For 9 crystals of space group R3, the effective electron mass and band gap were computed with PBEsol in SIESTA 5.4.2, and the results appear in the table. Unlike the other columns, the mean atomic mass required no calculation beyond the formula.

```
crystal      mean atomic mass (u)  electron mass (mₑ)  band gap (eV)
Na3LiNb4O12                 31.98               0.992           2.82
Cd2SiSnO6                   46.76               0.205           1.55
MgZnSi2O6                   24.18               0.372           4.65
AlGaO3                      28.94               0.326           3.91
Cd6TeSe5                    99.74               0.061           0.64
AlIn3O6                     46.74               0.199           1.68
GaInO3                      46.51               0.187           1.58
Sc2AlN3                     26.49               0.587           1.28
Y3Al4InO12                  34.07               0.431           3.53
```

- No crystal in the table exceeded the effective electron mass of Na3LiNb4O12, which came to 0.992 mₑ, and none fell below the 0.061 mₑ of Cd6TeSe5.
- The effective electron mass and the mean atomic mass tended to move in opposite directions in this table.
- Not every pair followed this tendency. Na3LiNb4O12 had the larger effective electron mass (0.992 mₑ against 0.372 mₑ for MgZnSi2O6), yet its mean atomic mass was higher: 31.98 u against 24.18 u.